Below are 9 point defects in crystals that contain boron with their outward shift of the neighbours, maximum shift of a host atom and maximum gap near the Fermi level. All values are calculated: GFN1-xTB, run in tblite.

| crystal | crystal structure | defect | mean outward shift of neighbours (Å) | max. shift of a host atom (Å) | max. gap near the Fermi level (eV) |
|---|---|---|---|---|---|
| AlB5As6 | Pm | B vacancy (site 4 of 5), cell of 23 atoms | -0.1 | 0.206 | 0.251 |
| BP | – | B-on-P antisite, sheet, cell of 32 atoms | -0.2 | 0.190 | 0.704 |
| GaB5As6 | Cm | Ga-on-B antisite (site 4 of 5), cell of 36 atoms | 0.2 | 0.303 | 0.727 |
| AlB5P3N3 | Cm | N-on-P antisite (site 2 of 3), cell of 36 atoms | -0.3 | 0.956 | 0.777 |
| BAs | zinc blende | B-on-As antisite, cell of 54 atoms | -0.2 | 0.241 | 1.190 |
| B6AsP5 | Cm | As-on-P antisite (site 5 of 5), cell of 36 atoms | 0.0 | 0.046 | 1.887 |
| B2PN | R3m | B-on-N antisite, cell of 28 atoms | 0.0 | 0.066 | 1.974 |
| B3PN2 | Cm | B-on-P antisite (site 2 of 2), cell of 36 atoms | -0.2 | 0.217 | 2.363 |
| BN | R3m | B-on-N antisite, cell of 64 atoms | 0.1 | 0.433 | 2.458 |

The maximum shift of a host atom is largest for the N-on-P antisite in AlB5P3N3, with 0.956 Å, and smallest for the As-on-P antisite in B6AsP5, with 0.046 Å. There is no obvious link between the outward shift of the neighbours and the maximum shift of a host atom in these data.